## Calculated effective electron mass and band gap for crystals of space group P-3m1

For 8 crystals of space group P-3m1 I have put together the effective electron mass and band gap below. None of these numbers are measured. They come from SCAN calculations run in VASP. Before these calculations, the structures were relaxed with PBEsol, which is a different method from the one used for the values here. Unlike the other columns, the mean atomic mass is simply worked out from the formula and is not a computed result.

| crystal | electron mass (mₑ) | band gap (eV) | mean atomic mass (u) |
|---|---|---|---|
| Mg2SiO4 | 0.41 | 5.47 | 20 |
| Mg3SO2 | 0.31 | 1.10 | 23 |
| Mg2GeO4 | 0.39 | 4.04 | 26 |
| Mg2ZnO3 | 0.33 | 3.79 | 27 |
| Mg2SnO4 | 0.35 | 2.55 | 33 |
| AlInCu2O4 | 0.55 | 0.98 | 42 |
| Ba3HfTi2O9 | 0.66 | 2.57 | 55 |
| Ba3Hf2TiO9 | 0.72 | 3.08 | 64 |

The mean atomic mass and the effective electron mass mostly move together in this table, with a higher mean atomic mass usually meaning a larger effective electron mass. An example that does not fit is Mg2ZnO3, whose mean atomic mass of 27 u is higher than the 20 u of Mg2SiO4, while its effective electron mass, at 0.33 mₑ, is smaller than the 0.41 mₑ of Mg2SiO4. Ba3Hf2TiO9 has the largest effective electron mass in the table, at 0.72 mₑ. The smallest effective electron mass belongs to Mg3SO2, at 0.31 mₑ.